Calculated surface energy, ionisation energy, band gap and electron affinity of films with (001) faces

Table contents: surface energy, ionisation energy, band gap and electron affinity of 17 films with (001) faces, from r2SCAN calculations performed with VASP.

| crystal | crystal structure | film | surface energy (J/m²) | ionisation energy (eV) | band gap (eV) | electron affinity (eV) |
|---|---|---|---|---|---|---|
| NaH(001) | rock salt | 21.5 Å | 0.3 | 4.42 | 3.833 | 0.587 |
| CsCl(001) | rock salt | 3.5 Å | 0.1 | 5.92 | 5.199 | 0.726 |
| CsClO4(001) | F-43m | 4.0 Å | 0.1 | 7.22 | 6.396 | 0.827 |
| NaBF4(001) | Cmcm | 3.4 Å | 0.2 | 9.62 | 8.586 | 1.032 |
| CaBr2(001) | rutile | 6.6 Å | 0.4 | 6.48 | 4.757 | 1.721 |
| SrHfO3(001) | Pnma | 11.5 Å | 1.5 | 5.99 | 4.242 | 1.752 |
| MgZnO2(001) | I4_1/amd | 6.4 Å | 0.9 | 4.58 | 1.842 | 2.734 |
| YSc4N5(001) | I4/m | 6.8 Å | 1.3 | 3.50 | 0.628 | 2.868 |
| LiNbO3(001) | C2/c | 9.8 Å | 2.3 | 6.52 | 3.223 | 3.296 |
| Cu2S(001) | P4_32_12 | 10.4 Å | 0.5 | 4.61 | 1.268 | 3.343 |
| Li2TiF6(001) | P4_2/mnm | 4.5 Å | 0.4 | 8.90 | 5.265 | 3.636 |
| SiO2(001) | rutile | 8.0 Å | 2.8 | 7.09 | 3.389 | 3.700 |
| MgTe(001) | rock salt | 17.9 Å | 0.3 | 5.16 | 1.071 | 4.088 |
| AgCl(001) | rock salt | 16.6 Å | 0.2 | 5.68 | 1.518 | 4.165 |
| AgBr(001) | rock salt | 14.2 Å | 0.2 | 5.58 | 1.333 | 4.247 |
| RuSe2(001) | Pa-3 | 12.0 Å | 1.0 | 5.16 | 0.767 | 4.391 |
| CdO(001) | P4_2/mnm | 7.2 Å | 1.1 | 5.91 | 0.867 | 5.042 |

Crystals with a higher ionisation energy tend to have a larger band gap. Compared with NaH(001), CdO(001) has a higher ionisation energy (5.91 eV against 4.42 eV), while its band gap is smaller (0.867 eV against 3.833 eV). For CsCl(001) and CdO(001), ionisation energy agrees closely (5.92 eV against 5.91 eV), but band gap does not (5.199 eV against 0.867 eV).